## Table of electron–phonon coupling constant, electron mean free path at 300 K and lattice parameter a for crystals of space group P4/nmm that contain nitrogen

This table holds calculated electron–phonon coupling constant, electron mean free path at 300 K and lattice parameter a for 13 crystals of space group P4/nmm that contain nitrogen. The method is PBEsol, the unnamed program.

| crystal | electron–phonon coupling λ | electron mean free path at 300 K (nm) | a (Å) |
|---|---|---|---|
| CaGaN | 0.3 | 18.6 | 3.53 |
| CaNiBN | 0.3 | 12.4 | 3.48 |
| Zr2CN | 0.4 | 11.4 | 3.26 |
| ScHfN2 | 0.4 | 10.2 | 3.17 |
| ZrVN | 0.3 | 9.0 | 3.21 |
| Ti2CN | 0.4 | 8.4 | 3.00 |
| LaMgBN | 0.5 | 6.5 | 3.83 |
| ZrTaN | 0.5 | 6.4 | 3.30 |
| ZrHfN2 | 0.7 | 5.9 | 3.20 |
| HfNbN | 0.5 | 5.6 | 3.26 |
| ScTiN2 | 0.6 | 4.4 | 3.06 |
| HfTiN2 | 1.0 | 3.4 | 3.10 |
| ZrTiN2 | 1.1 | 3.2 | 3.12 |

The electron mean free path at 300 K is longest for CaGaN and shortest for ZrTiN2, at 18.6 nm and 3.2 nm. In most cases, the crystals with the longer electron mean free path at 300 K have the smaller electron–phonon coupling constant. One exception is Zr2CN. Its electron mean free path at 300 K is longer than that of ZrVN, 11.4 nm against 9.0 nm, but its electron–phonon coupling constant is larger, 0.4 against 0.3. The mean electron mean free path at 300 K is 4.9 nm among the 4 crystals that contain titanium and 9.6 nm among the rest.